For 6 crystals of space group I4/mmm that contain aluminium, the lattice parameter a and density were calculated with rSCAN using VASP 6.6.1, and the results are collected in the table below.

<table>
<tr><th>crystal</th><th>a (Å)</th><th>density (g/cm³)</th></tr>
<tr><td>VAl3</td><td>3.740</td><td>3.80</td></tr>
<tr><td>TiAl3</td><td>3.822</td><td>3.42</td></tr>
<tr><td>NbAl3</td><td>3.829</td><td>4.59</td></tr>
<tr><td>TaAl3</td><td>3.834</td><td>6.96</td></tr>
<tr><td>Al3In</td><td>4.156</td><td>4.38</td></tr>
<tr><td>AlIn3</td><td>4.789</td><td>6.41</td></tr>
</table>

The lattice parameter a ranges from 3.740 Å for VAl3 to 4.789 Å for AlIn3. A tendency can be observed for the density to be higher in crystals whose lattice parameter a is larger, though not without exceptions.

Compared with VAl3, TiAl3 has the larger lattice parameter a (3.822 Å against 3.740 Å) and nevertheless the lower density (3.42 g/cm³ against 3.80 g/cm³), contrary to the tendency. In lattice parameter a, NbAl3 and TaAl3 are almost equal, at 3.829 Å and 3.834 Å. In density, by contrast, they differ distinctly, at 4.59 g/cm³ and 6.96 g/cm³.